## Work function and density of states near the Fermi level of films that contain germanium

This section reports calculated work function and density of states near the Fermi level for 14 films that contain germanium. All values come from PBE calculations carried out in VASP.

```
crystal,crystal structure,film,work function (eV),DOS within 0.2 eV of the Fermi level (states/eV per atom)
Ti3CoPd2Ge3(110),Amm2,3.5 Å,4.2,0.9
V2WGe6(001),C222,13.3 Å,4.4,0.8
MoSiGe(100),Cmmm,7.0 Å,4.2,0.7
CoGe(100),–,"11 Å, Co at the surface",4.5,0.7
TaGe2(0001),P6_222,6.8 Å,4.3,0.7
PtW2Si2Ge(110),–,"9 Å, Pt at the surface",4.9,0.7
NiPtGe2(010),Pmn2_1,5.6 Å,4.5,0.6
Ni2Pd2Si2GeSn(010),–,"12 Å, Sn at the surface",4.4,0.5
Si3Ge2Sn2C3(11-20),R3m,5.4 Å,4.7,0.5
Ni4Si3Ge(100),–,"10 Å, Ge at the surface",4.6,0.4
Ni2Pt2SiGe3(010),–,"11 Å, Si at the surface",4.9,0.4
PdPt4Si2Ge(010),–,"12 Å, Pd at the surface",4.8,0.3
AlGeAsSe(110),P4/mmm,13.7 Å,4.2,0.2
Ge2Sn(10-11),P-3m1,"7.0 Å, H-capped",4.3,0.0
```

In terms of density of states near the Fermi level, Ti3CoPd2Ge3(110) (0.9 states/eV per atom) and Ge2Sn(10-11) (0.0 states/eV per atom) mark the two ends of the range. The density of states near the Fermi level and the work function do not appear to be related in any consistent way here. A mean density of states near the Fermi level of 0.3 states/eV per atom is found for the 3 crystals that contain tin, and one of 0.6 states/eV per atom for those that do not.